**Calculated values of formation energy and volume per atom for crystals that contain palladium**

Calculations with LDA in VASP 6.6.1 supply the formation energy and volume per atom of 10 crystals that contain palladium, and the table collects the results. Mean atomic mass is included for comparison, but it comes from the formula and not from the calculations.

| crystal | formation energy (eV/atom) | volume per atom (Å³) | mean atomic mass (u) |
|---|---|---|---|
| NiPdPt2Ge4 (P2_1) | -0.4746 | 15.2 | 105.72 |
| CoPdRu2Si2 (P-6m2) | -0.3202 | 12.4 | 70.61 |
| Pd2Si (antifluorite) | -0.6646 | 14.8 | 80.31 |
| Cu3Pd3Sb2 (Pmm2) | -0.2091 | 14.7 | 94.18 |
| PdPt (Fd-3m) | -0.0336 | 14.5 | 150.75 |
| Ni3PdSi3Ge (Pm) | -0.5407 | 12.6 | 54.92 |
| Ni2PdSi3 (P4mm) | -0.5272 | 12.1 | 51.34 |
| PdPt (P4/nmm) | -0.0065 | 14.5 | 150.75 |
| BaSrZrPdO6 (F-43m) | -2.8084 | 12.8 | 51.86 |
| Ni3PdSi4 (Pm) | -0.5908 | 12.3 | 49.35 |

A general trend links the two properties, in that a higher mean atomic mass usually comes with a larger volume per atom. PdPt (Fd-3m) and Pd2Si run against this tendency. PdPt (Fd-3m) has the higher mean atomic mass (150.75 u against 80.31 u), while its volume per atom of 14.5 Å³ is smaller than the 14.8 Å³ of Pd2Si. The two ends of the table in volume per atom are NiPdPt2Ge4, with 15.2 Å³, and Ni2PdSi3, with 12.1 Å³, the former having the largest volume per atom and the latter the smallest volume per atom. As a rule, LDA gives volumes a little smaller than those measured, and the densities are correspondingly a little too high.